This table holds the minimum optical phonon frequency and Poisson's ratio for 13 crystals of space group Pm that contain sulfur. None of it is measured: the numbers were computed with SevenNet-l3i5+D3(BJ), using SevenNet 0.13.0.

```
crystal,min. optical phonon at Γ (cm⁻¹),Poisson's ratio
In4Se3S,31.7,0.3182
Mo4TeSe6S,15.2,0.3331
PtSnSe2S2,71.3,0.2892
In8Te3Se3S2,16.0,0.3190
GaInSeS,15.7,0.3291
Li2C2SN2O,81.1,0.3113
ZrHfSeS5,57.0,0.3027
Ga4Se3S,48.6,0.3065
WMo3S8,68.5,0.2908
LuNbS6,56.9,0.3054
ScTaS6,67.7,0.2769
ZnHg5S6,14.3,0.3959
TiPtSe2S2,45.4,0.3301
```

There is a rough trend in the table: a higher Poisson's ratio mostly comes with a lower minimum optical phonon frequency. Take Li2C2SN2O (Poisson's ratio 0.3113, minimum optical phonon frequency 81.1 cm⁻¹) and ZrHfSeS5 (Poisson's ratio 0.3027, minimum optical phonon frequency 57.0 cm⁻¹). The first has the higher Poisson's ratio, but its minimum optical phonon frequency is higher, which goes against the trend. Mo4TeSe6S and TiPtSe2S2 have nearly the same Poisson's ratio, 0.3331 and 0.3301, but clearly different values of the minimum optical phonon frequency, 15.2 cm⁻¹ and 45.4 cm⁻¹. If we take only the 3 crystals that contain indium, the minimum optical phonon frequency averages 21.1 cm⁻¹. Over the remaining crystals it averages 52.6 cm⁻¹.